Calculated values of formation energies for 12 crystals of space group C2/m follow. Method: PBE. Program: VASP. The mean atomic mass requires no calculation beyond the formula.

```
crystal     formation energy (eV/atom)  mean atomic mass (u)
NbW6                            -0.041                170.85
GeSnSb4Te8                      -0.024                121.37
RbLuAg8Sb4                      -0.140                115.03
Ni3AuSn4                        -0.228                105.99
WMoN2                           -0.309                 76.95
MgZnSnSe4                       -0.561                 74.90
Zr4Hf3N7                        -1.764                 71.32
Ga4Ge3                           0.129                 70.97
TaNb4N5                         -0.986                 62.26
Mo6C5                           -0.018                 57.80
Cr6Fe11C5                        0.027                 44.83
TaVO5                           -2.503                 44.56
```

Ga4Ge3 has the highest formation energy in the table (0.129 eV/atom), and TaVO5 has the lowest formation energy (-2.503 eV/atom). In this set, the mean atomic mass is no guide to the formation energy. Zr4Hf3N7 (71.32 u) and Ga4Ge3 (70.97 u) match in mean atomic mass. Their formation energy differs: -1.764 eV/atom for Zr4Hf3N7, 0.129 eV/atom for Ga4Ge3.